## Table of band gap, electron affinity and ionisation energy: films with (010) faces

Using VASP 6.6.1 at the TASK level, I obtained the band gap, electron affinity and ionisation energy of 10 films with (010) faces, as listed below. I took the crystal structures from earlier relaxations with HSE06.

| crystal | crystal structure | film | band gap (eV) | electron affinity (eV) | ionisation energy (eV) |
|---|---|---|---|---|---|
| Al4GaAsP4(010) | Cm | 3.9 Å | 3.1 | 3.130 | 6.21 |
| NbAlO4(010) | P2_12_12 | 4.9 Å | 3.8 | 2.942 | 6.70 |
| GaHO2(010) | Pnma | 7.4 Å | 4.4 | 2.423 | 6.82 |
| Cd4HgTe4Se(010) | Imm2 | 11.4 Å | 1.6 | 3.910 | 5.47 |
| Al4Sb2AsP(010) | Cm | 10.4 Å | 1.4 | 4.075 | 5.44 |
| CdGeN2(010) | Pna2_1 | 13.7 Å | 2.0 | 3.688 | 5.64 |
| Sr2MgSb2(010) | Cmc2_1 | 8.8 Å | 1.9 | 1.048 | 2.96 |
| InAlN2(010) | Pna2_1 | 10.0 Å | 2.4 | 3.073 | 5.50 |
| MgSn2Pb2Se5(010) | Imm2 | 12.0 Å | 1.6 | 2.682 | 4.24 |
| Mg2CdSe3(010) | Cc | 12.7 Å | 3.8 | 2.746 | 6.54 |

- I find the largest band gap for GaHO2(010) (4.4 eV) and the smallest for Al4Sb2AsP(010) (1.4 eV).
- In most cases, the crystal with the larger band gap also has the higher ionisation energy.
- One counterexample is Sr2MgSb2(010) compared with Al4Sb2AsP(010). Its band gap is larger (1.9 eV versus 1.4 eV), while its ionisation energy is lower (2.96 eV versus 5.44 eV).